Each row is one of 13 crystals of space group P3m1 that contain phosphorus. The columns hold the volume per atom and density. We calculated them in the unnamed code with r2SCAN+rVV10.

```
crystal    volume per atom (Å³)  density (g/cm³)
InB5PN5                  10.529              3.5
Al3B5P2N6                13.135              2.2
AlGaPN                   15.394              3.8
ZnSiP2                   18.953              3.4
Ga2AsP                   21.259              4.8
Al2AsP                   21.553              3.1
Al3As2P                  21.937              3.3
GaInP2                   22.739              4.5
AlIn2P3                  23.715              4.1
In2AsP                   26.765              5.2
SnPBr                    26.864              4.7
In3As2P                  27.210              5.3
Y2Bi2PCl                 29.006              6.3
```

In most cases a higher density goes with a larger volume per atom. InB5PN5 and Al2AsP break the pattern. InB5PN5 has the higher density, at 3.5 g/cm³ against 3.1 g/cm³. Its volume per atom, 10.529 Å³, is smaller than the 21.553 Å³ of Al2AsP. The density of a crystal follows from two numbers, the mean atomic mass and the volume per atom. Take their ratio, using u and Å³, and multiply by 1.6605. The result is in g/cm³. Of all crystals here, Y2Bi2PCl has the largest volume per atom: 29.006 Å³. InB5PN5 has the smallest volume per atom: 10.529 Å³. Calculations like these do not tell us whether all of these crystals can be made. Some exist only on paper.